Computed maximum atomic spin moment and band gap for a set of crystals that contain manganese

Calculated values (PBE0, VASP) of the maximum atomic spin moment and band gap for 7 crystals that contain manganese follow. Structures had been relaxed with PBEsol before these calculations. Unlike the other columns, the mean atomic mass needs no calculation beyond the formula.

| crystal | mean atomic mass (u) | max. spin moment of an atom (μB) | band gap (eV) |
|---|---|---|---|
| CaMgMnO4 (I4mm) | 26 | 2.81 | 3.2 |
| MnSiN2 (Pna2_1) | 28 | 4.33 | 4.8 |
| Mn3Hg2O8 (C2/m) | 53 | 3.01 | 3.4 |
| MnZnSe2 (P3m1) | 70 | 4.49 | 2.4 |
| MgMnTe2 (P3m1) | 84 | 4.49 | 3.1 |
| RbMnSb (P4/nmm) | 87 | 4.31 | 2.4 |
| MnHgTeSe (P3m1) | 116 | 4.51 | 1.5 |

Where the mean atomic mass is higher, the maximum atomic spin moment is mostly larger too. Compare RbMnSb with MnZnSe2: mean atomic mass 87 u against 70 u, maximum atomic spin moment 4.31 μB against 4.49 μB. The mean atomic mass of RbMnSb is higher, yet its maximum atomic spin moment is smaller.